## Calculated mean nearest-neighbour distance and lattice parameter c for crystals of space group P4mm that contain palladium

The mean nearest-neighbour distance and lattice parameter c in the following table were computed in SIESTA with LDA, for 6 crystals of space group P4mm that contain palladium.

| crystal | mean nearest-neighbour distance (Å) | c (Å) |
|---|---|---|
| BaPd2SeC | 2.4513 | 6.229 |
| Ag3Au2Pd3 | 2.7678 | 7.913 |
| V3InCu3Pd | 2.5540 | 7.242 |
| V3ZnCu3Pd | 2.5233 | 7.297 |
| CoPdSiGe | 2.3608 | 5.025 |
| MgV3Cu3Pd | 2.5383 | 7.387 |

The smallest lattice parameter c belongs to CoPdSiGe, at 5.025 Å. The largest belongs to Ag3Au2Pd3, at 7.913 Å. As a rule, a larger mean nearest-neighbour distance goes with a larger lattice parameter c in this table, with some exceptions. This does not hold for V3InCu3Pd and V3ZnCu3Pd. Although V3InCu3Pd has a larger mean nearest-neighbour distance, 2.5540 Å against 2.5233 Å, its lattice parameter c of 7.242 Å is smaller than the 7.297 Å of V3ZnCu3Pd. For the 3 crystals that contain vanadium, the average lattice parameter c is 7.309 Å. For all the others it is 6.389 Å.